This table covers 13 point defects in crystals that contain aluminium. For each crystal it gives the maximum gap near the Fermi level and maximum atomic spin moment. The values come from calculations with TPSS in VASP 6.6.1. Before these calculations, all structures were relaxed with r2SCAN.

| crystal | crystal structure | defect | max. gap near the Fermi level (eV) | max. spin moment of an atom (μB) |
|---|---|---|---|---|
| Ga3AlN4 | P3m1 | Al vacancy, cell of 31 atoms | 0.74 | 0.53 |
| AlAs | wurtzite | As vacancy, cell of 47 atoms | 1.02 | 0.13 |
| AlBN2 | R3m | Al vacancy, cell of 63 atoms | 1.71 | 0.58 |
| Al2SiO5 | P-1 | Cd-doped, cell of 32 atoms | 4.65 | 0.21 |
| AlN | wurtzite | Sn-doped, cell of 48 atoms | 3.08 | 0.16 |
| ScAl2N3 | Cm | F interstitial, cell of 37 atoms | 2.86 | 0.40 |
| Al2O3 | R-3 | Al vacancy (site 3 of 3), cell of 39 atoms | 5.45 | 0.52 |
| Al2Hg3S6 | R3 | Sn-doped, cell of 33 atoms | 0.65 | 0.20 |
| AlAgO2 | R-3m | Ag vacancy, cell of 27 atoms | 1.73 | 0.09 |
| Al2InSb3 | I-4m2 | H interstitial, cell of 31 atoms | 0.57 | 0.18 |
| YAlO3 | R-3c | 16.7% N | 3.13 | 0.50 |
| Al4As3P | P-43m | P vacancy, cell of 31 atoms | 1.30 | 0.04 |
| Al4SbAs2P | P3m1 | Al vacancy (next to 4 As), cell of 31 atoms | 0.72 | 0.23 |

In this table the maximum atomic spin moment and the maximum gap near the Fermi level show no clear relation. The mean maximum gap near the Fermi level is 3.74 eV for the 4 crystals that contain oxygen. It is 1.41 eV for the others. The Al vacancy in Al2O3 has the largest maximum gap near the Fermi level, with 5.45 eV. The H interstitial in Al2InSb3 has the smallest, with 0.57 eV.